Computed density, maximum zone-centre phonon frequency without LO shift, formation energy and mean nearest-neighbour distance across crystals that contain platinum

Using UPET with PET-OMat-S, we obtained the density, maximum zone-centre phonon frequency without LO shift, formation energy and mean nearest-neighbour distance of 9 crystals that contain platinum, listed below.

| crystal | structure | density (g/cm³) | max. phonon at Γ, no LO shift (cm⁻¹) | formation energy (eV/atom) | mean nearest-neighbour distance (Å) |
|---|---|---|---|---|---|
| La2Ga5In5Pt | I-4m2 | 7.3 | 222.80 | -0.3909 | 2.8203 |
| PtW | P4/mmm | 20.2 | 154.31 | -0.1811 | 2.7418 |
| PtIr7 | Fmm2 | 21.7 | 188.99 | 0.1140 | 2.7263 |
| Mn3Fe2Pt3 | P-4m2 | 13.1 | 226.86 | -0.1535 | 2.6451 |
| Zn3Pt3As2 | Pmm2 | 12.0 | 199.97 | -0.1738 | 2.6427 |
| Ga2Cd3Pt3 | Pm | 11.1 | 224.71 | -0.2880 | 2.6374 |
| Ga2Pt3Sb2 | C2/m | 11.2 | 192.87 | -0.4840 | 2.5872 |
| Ti2Pt2Si3Ge | Pm | 8.4 | 385.86 | -0.5434 | 2.5090 |
| FeCo2PtB4 | Pm | 10.0 | 673.03 | -0.2267 | 1.9833 |

Crystals with a higher density tend to have a lower maximum zone-centre phonon frequency without LO shift. For Mn3Fe2Pt3 and La2Ga5In5Pt the pattern is reversed: Mn3Fe2Pt3 leads in density (13.1 g/cm³ against 7.3 g/cm³), yet its maximum zone-centre phonon frequency without LO shift is higher (226.86 cm⁻¹ against 222.80 cm⁻¹). The maximum zone-centre phonon frequency without LO shift ranges from 154.31 cm⁻¹ for PtW to 673.03 cm⁻¹ for FeCo2PtB4.